Minimum direct gaps across crystals of space group Fm-3m

For 8 crystals of space group Fm-3m we have calculated the minimum direct gaps with r2SCAN, and the runs were done in VASP. The results are tabulated below. Before these calculations, all structures were relaxed with PBEsol. The column of mean atomic mass comes from the chemical formula, not from the calculations.

| crystal | minimum direct gap (eV) | mean atomic mass (u) |
|---|---|---|
| Rb2CuBiCl6 | 2.077 | 65.6 |
| SrCaZr2O6 | 3.900 | 40.6 |
| Li6MgCl8 | 7.051 | 23.3 |
| La2ScAlO6 | 3.710 | 44.6 |
| Li2TaNbO6 | 2.413 | 38.4 |
| TaSn2BiO6 | 0.850 | 72.3 |
| ScTaGe2O6 | 2.019 | 46.7 |
| ZrHfSn2O6 | 2.114 | 60.3 |

Minimum direct gap and mean atomic mass broadly run against each other here: a larger minimum direct gap usually comes with a lower mean atomic mass. It does not hold for Rb2CuBiCl6 against ScTaGe2O6: minimum direct gap 2.077 eV against 2.019 eV, but mean atomic mass 65.6 u against 46.7 u, so the mean atomic mass of Rb2CuBiCl6 is higher. Mean minimum direct gap: 1.761 eV for the 3 crystals that contain tantalum, 3.770 eV for all the others.